Calculated elastic constant C12, elastic constant C11, elastic constant C33 and density of crystals that contain strontium

Below are the elastic constant C12, elastic constant C11, elastic constant C33 and density of 17 crystals that contain strontium, all calculated in UPET 0.3.1 at the PET-MAD-S 1.6 level.

<table>
<tr><th>crystal</th><th>C12 (GPa)</th><th>C11 (GPa)</th><th>C33 (GPa)</th><th>density (g/cm³)</th></tr>
<tr><td>CsSr2AsI2 (P-6m2)</td><td>18.1</td><td>26</td><td>38</td><td>4.3</td></tr>
<tr><td>SrMgBr4 (R-3m)</td><td>34.7</td><td>30</td><td>43</td><td>4.0</td></tr>
<tr><td>RbSrInP2 (P-4m2)</td><td>21.9</td><td>40</td><td>31</td><td>3.1</td></tr>
<tr><td>SrMgCl4 (R-3m)</td><td>43.6</td><td>40</td><td>54</td><td>2.8</td></tr>
<tr><td>SrHgTe2 (R-3m)</td><td>51.9</td><td>43</td><td>60</td><td>6.8</td></tr>
<tr><td>SrSn2 (P6/mmm)</td><td>55.4</td><td>54</td><td>43</td><td>5.5</td></tr>
<tr><td>BaSrLi2Br6 (P4/mmm)</td><td>21.1</td><td>56</td><td>57</td><td>4.4</td></tr>
<tr><td>Sr2HgPt (R3m)</td><td>52.0</td><td>68</td><td>40</td><td>6.5</td></tr>
<tr><td>Na2SrSiS4 (I-42m)</td><td>11.5</td><td>71</td><td>64</td><td>2.6</td></tr>
<tr><td>SrHfS3 (P3m1)</td><td>85.2</td><td>72</td><td>77</td><td>5.1</td></tr>
<tr><td>Sr2ClF3 (R3m)</td><td>34.7</td><td>86</td><td>67</td><td>3.7</td></tr>
<tr><td>SrMgSe2 (R-3m)</td><td>36.3</td><td>91</td><td>98</td><td>4.4</td></tr>
<tr><td>SrAl2GaSi (P-3m1)</td><td>35.9</td><td>99</td><td>93</td><td>3.4</td></tr>
<tr><td>Ra2SrP2O8 (R-3m)</td><td>70.6</td><td>100</td><td>124</td><td>6.1</td></tr>
<tr><td>Sr3Mo2O9 (R-3c)</td><td>66.6</td><td>170</td><td>150</td><td>5.4</td></tr>
<tr><td>SrSiN2 (P4/nmm)</td><td>206.4</td><td>249</td><td>229</td><td>4.7</td></tr>
<tr><td>Sr2VGaO6 (P4/mmm)</td><td>113.3</td><td>316</td><td>256</td><td>5.7</td></tr>
</table>

Where the density is higher, the elastic constant C12 tends to be higher too. The trend fails for SrHgTe2 against SrSiN2. With the higher density (6.8 g/cm³ against 4.7 g/cm³), SrHgTe2 has the lower elastic constant C12 (51.9 GPa against 206.4 GPa).